Below you'll find band gap on the k-point mesh and net spin moment per atom for 10 crystals of space group Cmcm. These are calculated values. I used VASP 6.6.1 with r2SCAN. All crystal structures come from an earlier relaxation with PBE+U. A gap below 0.1 eV counts as zero. The mean atomic mass only depends on the formula. It isn't one of the calculated values.

| crystal | gap on the k-point mesh (eV) | mean atomic mass (u) | net moment per atom (μB) |
|---|---|---|---|
| VCrO4 | 1.4 | 27.8 | 0.50 |
| K3MnCuO4 | 0.9 | 33.3 | 0.45 |
| MnGa2O5 | 0.9 | 34.3 | 0.38 |
| RbTiCoF7 | 1.5 | 32.5 | 0.30 |
| Na4CrPdO5 | 0.2 | 30.0 | 0.18 |
| RbVAgO3 | 1.0 | 48.7 | 0.17 |
| Lu3CrPbO8 | 0.0 | 70.2 | 0.08 |
| CsCrTlO3 | 0.2 | 72.9 | 0.00 |
| Ga2InFe3O9 | 0.9 | 37.7 | 0.00 |
| KCrTlO3 | 0.3 | 57.2 | 0.00 |

Net spin moment per atom and mean atomic mass tend to go opposite ways. Where the net spin moment per atom is larger, the mean atomic mass is usually lower. Na4CrPdO5 and K3MnCuO4 are a counterexample. With 0.45 μB against 0.18 μB, K3MnCuO4 has the larger net spin moment per atom. But its mean atomic mass is higher: 33.3 u, against 30.0 u for Na4CrPdO5.